Computed band gap and electron affinity for single layers

The table that follows gathers 6 single layers together with their band gap and electron affinity. The values are not measured but calculated, with PBE+D3(BJ) as implemented in VASP.

| crystal | band gap (eV) | electron affinity (eV) |
|---|---|---|
| Ti2SeS3 | 0.397 | 5.839 |
| HfPt2Se6 | 0.716 | 4.442 |
| GeSn3C4 | 1.133 | 3.454 |
| HfPt2S6 | 1.272 | 4.749 |
| NbReWS6 | 1.401 | 4.304 |
| CaCdH4O4 | 2.836 | 1.721 |

The largest band gap in the table belongs to CaCdH4O4 and the smallest to Ti2SeS3. Looking down the table, I see that the crystals with a larger electron affinity mostly show a smaller band gap. Consider HfPt2S6 and HfPt2Se6. The electron affinity is 4.749 eV for HfPt2S6 and 4.442 eV for HfPt2Se6, so HfPt2S6 has the larger electron affinity. Its band gap, however, is larger: 1.272 eV, as against 0.716 eV.